Point defects in crystals that contain cobalt, with calculated maximum atomic spin moment and density of states near the Fermi level

The following 11 point defects in crystals that contain cobalt were calculated with TPSS in VASP, and the table reports their maximum atomic spin moment and density of states near the Fermi level. All calculations start from structures relaxed with PBEsol.

| crystal | crystal structure | defect | max. spin moment of an atom (μB) | DOS within 0.4 eV of the Fermi level (states/eV per atom) |
|---|---|---|---|---|
| Fe2Co3Ni3 | P-4m2 | 16.7% Al | 2.745 | 0.80 |
| Fe7Co | Im-3m | Mn-doped, cell of 32 atoms | 2.343 | 0.80 |
| Al4Co2NiIr | Pmmm | 25% Cu | 0.369 | 0.42 |
| Co2NiPt | Pmmm | 25% Zn | 1.707 | 1.08 |
| CoNi | P4/mmm | 25% Fe | 2.581 | 0.99 |
| Co4PdPt3 | Cmmm | 16.7% Ni | 1.855 | 1.07 |
| MnCo2Ge | Heusler | 25% V | 3.147 | 0.39 |
| Al2CoAg | P4/mmm | 25% Ge, −2.4% biaxial strain in the (001) plane | 0.593 | 0.40 |
| CoNi2Cu3 | P3m1 | 25% Ga | 1.667 | 0.77 |
| CoNiO2 | R-3m | Cu-doped, cell of 28 atoms | 0.688 | 0.57 |
| ZrCo2 | cubic Laves | Co-on-Zr antisite, cell of 24 atoms | 1.335 | 1.26 |

The maximum atomic spin moments range from 0.369 μB for Al4Co2NiIr with 25% Cu to 3.147 μB for MnCo2Ge with 25% V. Comparing the maximum atomic spin moment with the density of states near the Fermi level across the table reveals no consistent pattern.